### Comparison of point defects in crystals that contain zinc by maximum shift of a host atom, outward shift of the neighbours and defect formation energy

We calculated the maximum shift of a host atom, outward shift of the neighbours and defect formation energy of 8 point defects in crystals that contain zinc with MACE-MPA-0+D3(BJ) in MACE and list the results below.

| crystal | crystal structure | defect | max. shift of a host atom (Å) | mean outward shift of neighbours (Å) | defect formation energy (eV) |
|---|---|---|---|---|---|
| ZnCd3S4 | P3m1 | Cd vacancy (site 2 of 3), cell of 31 atoms | 0.24 | -0.238 | 3.091 |
| ZnH4SeN2 | P2_1 | N-on-Se antisite, cell of 32 atoms | 0.49 | -0.228 | 2.490 |
| Zn2SeS | P-4m2 | S-on-Se antisite, cell of 32 atoms | 0.09 | -0.088 | -0.376 |
| MgZn2Cd3S6 | P3m1 | Zn vacancy (site 2 of 2), cell of 35 atoms | 0.31 | -0.029 | 3.600 |
| ZnSiO3 | R32 | Zn vacancy, cell of 39 atoms | 0.34 | -0.005 | 3.729 |
| MgZnO2 | R-3m | Zn vacancy, cell of 27 atoms | 0.12 | 0.117 | 3.968 |
| Li6ZnCl8 | Fm-3m | Cl vacancy (6-fold site), cell of 29 atoms | 0.19 | 0.171 | 3.574 |
| Zn2SnO4 | spinel | Sn vacancy, cell of 27 atoms | 0.19 | 0.173 | 8.891 |

The Sn vacancy in Zn2SnO4 has the largest outward shift of the neighbours in the table, at 0.173 Å, and the Cd vacancy in ZnCd3S4 the smallest, at -0.238 Å. Ordered by defect formation energy, the crystals fall roughly into the same order of outward shift of the neighbours. One departure from this trend concerns the Cd vacancy in ZnCd3S4 and the S-on-Se antisite in Zn2SeS. Although the defect formation energy of the Cd vacancy in ZnCd3S4 is higher (3.091 eV versus -0.376 eV), its outward shift of the neighbours is smaller (-0.238 Å versus -0.088 Å). The Zn vacancy in MgZn2Cd3S6 and the Cl vacancy in Li6ZnCl8 are almost alike in defect formation energy, at 3.600 eV and 3.574 eV, while their values of outward shift of the neighbours, -0.029 Å and 0.171 Å, are well apart. Splitting the table into the 3 crystals that contain oxygen and the rest gives a mean outward shift of the neighbours of 0.095 Å for the first group and -0.082 Å for the second.

Each defect is neutral, and its energy counts atoms as exchanged with the pure elements.